### Calculated Poisson's ratio, shear modulus and volume per atom of crystals that contain titanium

We report the Poisson's ratio, shear modulus and volume per atom of 6 crystals that contain titanium. The values were obtained from PBEsol calculations in VASP.

```
crystal	structure	Poisson's ratio	shear modulus (GPa)	volume per atom (Å³)
Ti2NbB6	R-3m	0.151	254.0	8.63
HfTi2N3	Immm	0.239	181.5	10.07
TiTaN	P3m1	0.275	130.6	12.60
TiTaCuRu	P4mm	0.342	73.9	14.53
TiAlCuIr	F-43m	0.363	58.6	13.76
TiGaAu	half-Heusler	0.333	50.1	18.13
```

The volume per atom is largest for TiGaAu and smallest for Ti2NbB6. In most cases, the crystals with the larger volume per atom have the lower shear modulus. TiTaCuRu and TiAlCuIr run against this tendency. TiTaCuRu has the larger volume per atom of the two (14.53 Å³ against 13.76 Å³), yet its shear modulus is higher (73.9 GPa against 58.6 GPa).